# Volume per atom and elastic constant C11 for a set of crystals that contain magnesium

The volume per atom and elastic constant C11 shown below were computed for 13 crystals that contain magnesium using PET-OMAD-S in UPET 0.3.1. The column for mean atomic mass is derived from the chemical formula rather than from the calculations.

```
crystal                    mean atomic mass (u)  volume per atom (Å³)  C11 (GPa)
CsKMgS2 (P-4m2)                              52                29.644      39.53
Mg6TeSe5 (R3)                                56                27.242      60.12
Mg2Sb (antifluorite)                         57                27.133      27.85
NaMgSb (P4/nmm)                              56                26.962      61.38
Mg2ZnCd4Se7 (R3m)                            80                26.733      74.10
MgZn4Hg3S8 (R3m)                             72                21.753      97.69
LaMg4Si3 (P4/mmm)                            40                20.969     103.89
MgHgS2 (P4/mmm)                              72                19.025     124.89
LiMg2Pt (P6_3/mmc)                           63                17.439      92.05
MgTiIn2N4 (P-6m2)                            45                13.191     230.99
MgSnO3 (cubic perovskite)                    38                12.657     321.13
Mg2Pt3O8 (P6_3mc)                            59                11.328     294.67
Mg2Pd3O8 (P6_3mc)                            38                11.073     267.21
```

Crystals with a higher elastic constant C11 tend to have a smaller volume per atom. An example of an exception is provided by LaMg4Si3 and LiMg2Pt. The elastic constant C11 is higher for LaMg4Si3 (103.89 GPa) than for LiMg2Pt (92.05 GPa), but the volume per atom is larger for LaMg4Si3, at 20.969 Å³ against 17.439 Å³. Likewise, MgSnO3 has a higher elastic constant C11 than Mg2Pd3O8 (321.13 GPa and 267.21 GPa, respectively), but the volume per atom of MgSnO3 is larger: 12.657 Å³, compared with 11.073 Å³ for Mg2Pd3O8. The highest elastic constant C11 in the table belongs to MgSnO3 (321.13 GPa), and the lowest to Mg2Sb (27.85 GPa). Averaged over the 3 crystals that contain oxygen, the elastic constant C11 is 294.34 GPa, while the remaining crystals average 91.25 GPa.